PBEsol calculations in VASP supply the net spin moment per atom and volume per atom for the 15 crystals of space group Cmmm of this table.

```
crystal     net moment per atom (μB)  volume per atom (Å³)
Cr3WO8                          0.66                 9.986
AlFe2Sb3O9                      0.36                10.681
MnFe2Ni5                        1.39                10.802
AlFeCo2                         1.23                11.156
Nb3VO8                          0.26                11.257
MnPbO4                          0.50                11.587
Co3Cu2Pt                        0.84                11.681
ZrHf2VO8                        0.08                11.771
ZrRu2Pb3O9                      0.24                12.819
TbCo2Ni3                        1.61                12.943
Al4CoPtIr2                      0.11                13.119
Cr2MoO9                         0.02                13.325
Fe7CoPt8                        1.54                13.347
FePt3                           0.99                14.345
AgRu                            0.23                15.110
```

Of the crystals listed, TbCo2Ni3 has the largest net spin moment per atom, at 1.61 μB, and Cr2MoO9 the smallest, at 0.02 μB. Across these crystals, the volume per atom gives no clear guide to the net spin moment per atom. A near match in volume per atom (12.819 Å³ for ZrRu2Pb3O9, 12.943 Å³ for TbCo2Ni3) comes with a clear gap in net spin moment per atom (0.24 μB against 1.61 μB).